### Results for films that contain zirconium: density of states near the Fermi level and work function

For 6 films that contain zirconium, the density of states near the Fermi level and work function were calculated with optB88-vdW using VASP, and the results are given below. These calculations were performed on structures that had already been relaxed at the PBEsol level.

```
crystal         crystal structure    film  DOS within 0.2 eV of the Fermi level (states/eV per atom)  work function (eV)
ZrN(001)                rock salt  13.7 Å                                                      0.309                 2.6
ZrTi4N5(001)                 Immm   7.6 Å                                                      0.560                 3.4
ZrWC2(11-20)                P-6m2   9.1 Å                                                      0.641                 3.7
SrZrBi2(11-20)               R-3m   6.5 Å                                                      0.908                 3.8
Zr3CN2(10-10)               P-3m1  11.3 Å                                                      0.337                 3.8
Zr2Ag(001)                 I4/mmm  17.9 Å                                                      1.050                 4.0
```

- The density of states near the Fermi level and the work function largely increase together: the larger the work function, the higher the density of states near the Fermi level in most cases.
- Against this tendency, the density of states near the Fermi level of Zr3CN2(10-10) (0.337 states/eV per atom) is lower than that of ZrWC2(11-20) (0.641 states/eV per atom), even though the work function of Zr3CN2(10-10) (3.8 eV) is larger than that of ZrWC2(11-20) (3.7 eV).
- A mean work function of 3.3 eV is obtained for the 3 crystals that contain nitrogen, compared with 3.8 eV for the others.